Results for films with (001) faces that contain oxygen: ionisation energy and band gap

The ionisation energy and band gap of 17 films with (001) faces that contain oxygen were computed with GPAW, using PBEsol, and are shown in the following table.

<table>
<tr><th>crystal</th><th>crystal structure</th><th>film</th><th>ionisation energy (eV)</th><th>band gap (eV)</th></tr>
<tr><td>ZnSiO3(001)</td><td>C2/m</td><td>11.0 Å</td><td>7.64</td><td>2.88</td></tr>
<tr><td>CaTiO3(001)</td><td>Pnma</td><td>10.7 Å</td><td>6.19</td><td>2.77</td></tr>
<tr><td>Si3GeO8(001)</td><td>Immm</td><td>9.1 Å</td><td>7.51</td><td>2.19</td></tr>
<tr><td>Si2Sn3O10(001)</td><td>–</td><td>8 Å, Si at the surface</td><td>7.73</td><td>0.65</td></tr>
<tr><td>MgHf2O5(001)</td><td>Cmcm</td><td>10.4 Å</td><td>5.44</td><td>3.65</td></tr>
<tr><td>GeO2(001)</td><td>Pbcn</td><td>7.2 Å</td><td>7.46</td><td>2.05</td></tr>
<tr><td>AlPO4(001)</td><td>P2_1</td><td>4.5 Å</td><td>8.27</td><td>5.67</td></tr>
<tr><td>Sn3S2O4(001)</td><td>–</td><td>8 Å, S at the surface</td><td>6.59</td><td>0.82</td></tr>
<tr><td>Ta2O5(001)</td><td>C2/c</td><td>8.0 Å</td><td>8.36</td><td>2.95</td></tr>
<tr><td>AlHO2(001)</td><td>Pa-3</td><td>4.8 Å</td><td>6.82</td><td>4.34</td></tr>
<tr><td>BaO2(001)</td><td>I4/mmm</td><td>13.5 Å</td><td>4.40</td><td>2.10</td></tr>
<tr><td>Ti3SO5(001)</td><td>–</td><td>14 Å, S at the surface</td><td>7.19</td><td>1.95</td></tr>
<tr><td>TiO2(001)</td><td>I4_1/amd</td><td>7.2 Å</td><td>6.26</td><td>1.56</td></tr>
<tr><td>Ge2SnO6(001)</td><td>C2/c</td><td>8.0 Å</td><td>7.06</td><td>1.06</td></tr>
<tr><td>Sn3Se2O4(001)</td><td>–</td><td>8 Å, Se at the surface</td><td>5.94</td><td>0.63</td></tr>
<tr><td>ZrTiO4(001)</td><td>I4_1/a</td><td>7.8 Å</td><td>7.43</td><td>3.10</td></tr>
<tr><td>CdSnO3(001)</td><td>Pnma</td><td>8.2 Å</td><td>6.66</td><td>0.77</td></tr>
</table>

Sorting the crystals by ionisation energy does not bring the band gap into any recognisable order. Averaged over the 5 crystals that contain tin, the band gap is 0.79 eV. The remaining crystals give a mean of 2.93 eV.

The ionisation energy hardly differs between AlPO4(001) (8.27 eV) and Ta2O5(001) (8.36 eV), while the band gap does: 5.67 eV for AlPO4(001), 2.95 eV for Ta2O5(001). No crystal in the table exceeds the band gap of AlPO4(001), which is 5.67 eV, and none falls below that of Sn3Se2O4(001), which is 0.63 eV.